The table below lists the change in volume per atom, maximum gap near the Fermi level, maximum atomic spin moment and distance to the site's neighbours of 12 point defects in crystals that contain bromine, all calculated with PBE in GPAW.

| crystal | crystal structure | defect | change in volume (%) | max. gap near the Fermi level (eV) | max. spin moment of an atom (μB) | mean distance to neighbours (Å) |
|---|---|---|---|---|---|---|
| K2PtBr4 | P4/mmm | 6.25% Se, +2.4% biaxial strain in the (001) plane | −0.65 | 0.81 | 0.27 | 2.3655 |
| CaPdBr6 | R-3 | Ir-doped, cell of 32 atoms | −0.14 | 0.41 | 0.43 | 2.4963 |
| Li4BrCl3 | Cmmm | S-doped, cell of 32 atoms | 0.29 | 4.58 | 0.38 | 2.5677 |
| CsTlBrCl | P4mm | Cd-doped, cell of 32 atoms | −0.84 | 1.16 | 0.23 | 2.6938 |
| Cs2Na2PBr | P4mm | 25% Pb | 24.47 | 0.39 | 0.07 | 2.7309 |
| LiBr | rock salt | 6.25% Mn | 0.52 | 2.16 | 3.59 | 2.7603 |
| Rb2SnBr6 | Fm-3m | 4.17% Te | 0.66 | 0.37 | 0.34 | 2.7996 |
| Na3BrO | Pm-3m | 25% S | −1.68 | 2.13 | 0.17 | 3.1641 |
| KBr | R-3m | S-doped, −2.4% biaxial strain in the (111) plane, cell of 32 atoms | 0.00 | 3.52 | 0.43 | 3.2899 |
| K4Br3Cl | Pm-3m | Se-doped, cell of 32 atoms | 0.55 | 3.24 | 0.35 | 3.3472 |
| K2IBr | P4/mmm | S-doped, cell of 32 atoms | −0.73 | 2.59 | 0.40 | 3.5293 |
| CsK3Br4 | Im-3m | S-doped, cell of 32 atoms | −0.62 | 2.92 | 0.43 | 3.5380 |

Knowing the change in volume per atom of a crystal here tells you little about its maximum gap near the Fermi level. Of all entries, Na3BrO with 25% S has the smallest change in volume per atom and Cs2Na2PBr with 25% Pb the largest, at −1.68 % and 24.47 % respectively. Averaged over the 3 crystals that contain caesium, the change in volume per atom is 7.67 %. For the remaining crystals it is −0.13 %.